### Young's modulus, refractive index and effective hole mass of crystals that contain aluminium

We use VASP 6.6.1 with LDA to calculate the Young's modulus, refractive index and effective hole mass of 10 crystals that contain aluminium. The table shows the results.

```
crystal	Young's modulus (GPa)	long-wavelength refractive index	hole mass (mₑ)
AlCuO2 (R-3m)	229	2.4	2.225
Al3InO6 (R3)	315	1.9	2.041
AlGaIn2O6 (R3)	233	2.1	1.886
NbAlO4 (Cmmm)	317	2.3	1.601
La2YAlO6 (R-3)	129	2.2	1.388
AlP (wurtzite)	116	2.9	0.448
Al2AsP (P3m1)	108	3.0	0.346
Al4GaP5 (Imm2)	123	3.0	0.317
Al3As2P (I-4m2)	109	3.0	0.270
Al4GaAs5 (Imm2)	105	3.2	0.206
```

The Young's modulus and the refractive index mostly move in opposite directions: a higher Young's modulus usually comes with a lower refractive index. The trend breaks for NbAlO4 and AlGaIn2O6. Although the Young's modulus of NbAlO4 is higher (317 GPa, compared with 233 GPa for AlGaIn2O6), the refractive index of NbAlO4 is higher (2.3, compared with 2.1). The Young's modulus ranges from 105 GPa for Al4GaAs5 up to 317 GPa for NbAlO4. If we split the table, the 5 crystals that contain oxygen reach a mean Young's modulus of 245 GPa, and the rest reach 112 GPa.